Calculated maximum shift of a host atom and defect formation energy for point defects in crystals that contain indium

Calculations with PBE in Quantum ESPRESSO 7.5 supplied the maximum shift of a host atom and defect formation energy for the 8 point defects in crystals that contain indium listed here.

| crystal | crystal structure | defect | max. shift of a host atom (Å) | defect formation energy (eV) |
|---|---|---|---|---|
| Mn2In2O7 | Fd-3m | Mn vacancy, cell of 43 atoms | 0.57 | 9.707 |
| Sc4InN5 | R-3m | O interstitial, cell of 31 atoms | 0.66 | 0.414 |
| Al3Ga2InN6 | P3m1 | Ga-on-Al antisite (site 1 of 3), cell of 36 atoms | 0.06 | 1.787 |
| In3AsN2 | P6_3mc | As-on-In antisite (next to 4 N), cell of 36 atoms | 0.24 | 2.062 |
| Sc2Al3In3N8 | Cmm2 | In-on-Sc antisite (site 1 of 2), cell of 32 atoms | 0.07 | 3.350 |
| Li4In2CdPd | R3m | Cd-on-Li antisite (site 2 of 4), cell of 32 atoms | 0.06 | 0.258 |
| AlInO3 | R32 | F interstitial, cell of 41 atoms | 0.78 | 0.908 |
| Al2GaInO6 | Cm | Ga-on-Al antisite (4-fold site), cell of 30 atoms | 0.09 | 2.710 |

The spread in defect formation energy is bounded by the Cd-on-Li antisite in Li4In2CdPd, at 0.258 eV, and the Mn vacancy in Mn2In2O7, at 9.707 eV. The maximum shift of a host atom does not appear to follow the defect formation energy in any recognisable way here. Those 3 crystals that contain oxygen average 4.442 eV in defect formation energy, while the remaining ones average 1.574 eV. These energies describe neutral defects, where atoms are exchanged with the pure elements.